For this part of the report, 10 crystals that contain chlorine were calculated with PBEsol in VASP 6.6.1, and their volume per atom and band gap are given in the table.

| crystal | structure | volume per atom (Å³) | band gap (eV) |
|---|---|---|---|
| Sr2SbCl | P4/mmm | 33.5 | 0.0 |
| LiAuAsCl | Pmmn | 19.6 | 0.0 |
| Cs2AgAuCl6 | Fm-3m | 26.2 | 0.0 |
| La10Sn6ICl | P-31m | 30.5 | 0.0 |
| CeBrCl2 | Pm | 26.4 | 0.0 |
| CsInCl4 | R-3m | 29.5 | 1.3 |
| VPb2Se2ClO8 | P2_1 | 15.5 | 1.3 |
| AlCuCl4 | P-42c | 24.1 | 2.6 |
| CsLuCl4 | P4_2/nmc | 39.3 | 4.9 |
| Ca2Cl3F | Pn-3m | 22.0 | 5.1 |

Sorting the crystals by band gap did not bring them into any recognisable order of volume per atom. CsLuCl4 had the largest volume per atom of all the crystals, 39.3 Å³, whereas the volume per atom of VPb2Se2ClO8 was the smallest, 15.5 Å³. As a rule, PBEsol gives band gaps that are smaller than those measured. It should be kept in mind that calculations of this kind cannot tell whether every one of these crystals can be made. Some have only been proposed on paper.